We report the effective hole mass and mean nearest-neighbour distance of 17 crystals that contain tin. Each value was calculated with r2SCAN+rVV10, as implemented in the unnamed plane-wave code.

```
crystal	hole mass (mₑ)	mean nearest-neighbour distance (Å)
Zr2SiSnO8 (Cmm2)	2.009	1.9137
HfSiSn2O8 (Cmmm)	1.817	1.9099
SiGe3Sn4O16 (Imm2)	1.430	1.8960
SiGe3Sn4O16 (Immm)	1.369	1.8854
Si3GeSn4O16 (Immm)	1.358	1.8417
ZnSnO2 (P2_1/m)	1.334	2.0257
SnPbBr4 (P4/nmm)	1.106	2.9263
Hf3SnS8 (P-3m1)	0.886	2.5490
SnS (Pnma)	0.646	2.6353
SrHfSnPbO6 (Pmmm)	0.622	2.2037
Sn4Se7S (P3m1)	0.569	2.6733
Si3Ge2SnC6 (P-62m)	0.547	1.8404
SiSnPb2P4 (I-4)	0.491	2.4491
SnPbSeS (Pmc2_1)	0.467	2.6740
Ge2Sn2TeSe2S (Pm)	0.464	2.6320
HgSnPb4Se6 (P-3m1)	0.240	2.9990
SnBiSbTe4 (R-3m)	0.150	3.0755
```

Where the effective hole mass is larger, the mean nearest-neighbour distance is usually smaller. Compared with Si3Ge2SnC6, ZnSnO2 has a larger effective hole mass (1.334 mₑ against 0.547 mₑ) but a larger mean nearest-neighbour distance (2.0257 Å against 1.8404 Å), contrary to the trend. A further exception involves SnPbBr4 and SiSnPb2P4: SnPbBr4 has the larger effective hole mass (1.106 mₑ against 0.491 mₑ for SiSnPb2P4), while its mean nearest-neighbour distance (2.9263 Å) is larger than that of SiSnPb2P4 (2.4491 Å). Values of the mean nearest-neighbour distance lie between 1.8404 Å, for Si3Ge2SnC6, and 3.0755 Å, for SnBiSbTe4.